Computed minimum direct gap and surface energy of films with (100) faces

For 18 films with (100) faces, the table gives minimum direct gap and surface energy. The values come from PBEsol calculations run in GPAW 26.7.0.

| crystal | crystal structure | film | minimum direct gap (eV) | surface energy (J/m²) |
|---|---|---|---|---|
| BaZnSO(100) | Cmcm | 7.8 Å | 1.98 | 0.774 |
| CsHF2(100) | I4/mcm | 15.3 Å | 6.41 | 0.162 |
| BaHCl(100) | P4/nmm | 4.3 Å | 3.95 | 0.419 |
| LiSbTe2(100) | P-42_1m | 14.6 Å | 0.75 | 0.208 |
| SrZrO3(100) | Pnma | 5.8 Å | 3.45 | 1.125 |
| Sn2SeS(100) | Pmn2_1 | 8.2 Å | 0.98 | 0.400 |
| HgSO4(100) | Pmn2_1 | 16.4 Å | 2.02 | 0.321 |
| Ca3H2I4(100) | I4/mmm | 4.5 Å | 2.54 | 0.226 |
| MgF2(100) | rutile | 4.6 Å | 6.60 | 0.743 |
| ZrO2(100) | P4_2/nmc | 5.4 Å | 2.59 | 1.778 |
| HfTiO4(100) | I-4m2 | 3.9 Å | 3.99 | 0.736 |
| Nb2SeCO2(100) | P2_1 | 5.4 Å | 1.16 | 0.816 |
| ZrGeO4(100) | I-4m2 | 3.8 Å | 3.36 | 0.799 |
| AlIn2P3(100) | I-4m2 | 6.1 Å | 0.77 | 0.841 |
| In2O3(100) | Pbcn | 4.0 Å | 0.99 | 1.219 |
| GeO2(100) | P4_12_12 | 7.5 Å | 2.69 | 0.392 |
| SrCaTi2O6(100) | I-42m | 10.8 Å | 2.62 | 1.026 |
| Zn2CdTe3(100) | I-4m2 | 4.4 Å | 2.04 | 0.265 |

Surface energy does not follow minimum direct gap in any clear way here.